This file holds electron affinity and mean nearest-neighbour distance for 13 films that contain arsenic. The values come from PBEsol calculations run in GPAW 26.7.0.

| crystal | crystal structure | film | electron affinity (eV) | mean nearest-neighbour distance (Å) |
|---|---|---|---|---|
| CaYAsS(110) | P4/mmm | 8.5 Å | 3.62 | 2.8105 |
| InAs(10-10) | wurtzite | 3.7 Å | 3.70 | 2.5968 |
| Ga4InAs5(100) | I-4 | 9.1 Å | 4.15 | 2.5178 |
| Ga5Sb3As2(11-20) | R3m | 4.2 Å | 3.87 | 2.5128 |
| Nb2AsP(010) | Pc | 14.3 Å | 4.06 | 2.5095 |
| Al3BiAs2(100) | I-4m2 | 10.4 Å | 4.51 | 2.5003 |
| AlInAs2(11-20) | P3m1 | 16.6 Å | 4.01 | 2.4948 |
| GaAgAsBr(010) | Cc | 12.5 Å | 4.20 | 2.4730 |
| Ga4SbAs3(010) | Cm | 6.1 Å | 4.54 | 2.4723 |
| Ga3InAs4(010) | Cm | 4.1 Å | 3.74 | 2.4343 |
| AlGa4As5(010) | Cm | 4.0 Å | 3.74 | 2.4081 |
| NaBeAs(11-20) | P6_3/mmc | 7.6 Å | 3.06 | 2.3603 |
| BAs(110) | zinc blende | 21.9 Å | 4.88 | 2.0531 |

The electron affinity does not follow the mean nearest-neighbour distance in any clear way in these data.